## Table of films with (11-20) faces with ionisation energy, minimum direct gap and electron affinity

The table lists ionisation energy, minimum direct gap and electron affinity for 10 films with (11-20) faces. We compute all values with r2SCAN in VASP 6.6.1.

| crystal | crystal structure | film | ionisation energy (eV) | minimum direct gap (eV) | electron affinity (eV) |
|---|---|---|---|---|---|
| La2SO2(11-20) | P-3m1 | 8.0 Å | 4.4 | 3.056 | 1.45 |
| ScBN2(11-20) | P3m1 | 4.6 Å | 3.3 | 1.595 | 1.69 |
| BaMgC2O6(11-20) | R-3m | 10.1 Å | 6.9 | 4.495 | 2.43 |
| SiGe(11-20) | wurtzite | 7.9 Å, H-capped | 4.9 | 2.455 | 2.94 |
| AlInSbP(11-20) | P3m1 | 8.5 Å | 5.4 | 1.615 | 3.75 |
| CsSbF6(11-20) | R-3 | 11.3 Å | 10.0 | 6.251 | 3.76 |
| AlSb(11-20) | wurtzite | 10.9 Å | 5.2 | 1.685 | 3.79 |
| CaAgAs(11-20) | P6_3/mmc | 11.1 Å | 4.2 | 0.253 | 3.94 |
| Cd2TeS(11-20) | R3m | 8.7 Å | 5.8 | 1.817 | 3.98 |
| SbAs(11-20) | R3m | 10.1 Å | 4.8 | 0.263 | 4.58 |

For the minimum direct gap, CsSbF6(11-20) leads the table with 6.251 eV, and CaAgAs(11-20) comes last with 0.253 eV. The table shows the ionisation energy mostly following the minimum direct gap: larger minimum direct gap, higher ionisation energy. Compare La2SO2(11-20) with AlInSbP(11-20): the minimum direct gap of La2SO2(11-20) is larger (3.056 eV against 1.615 eV), and still its ionisation energy is lower, at 4.4 eV against 5.4 eV.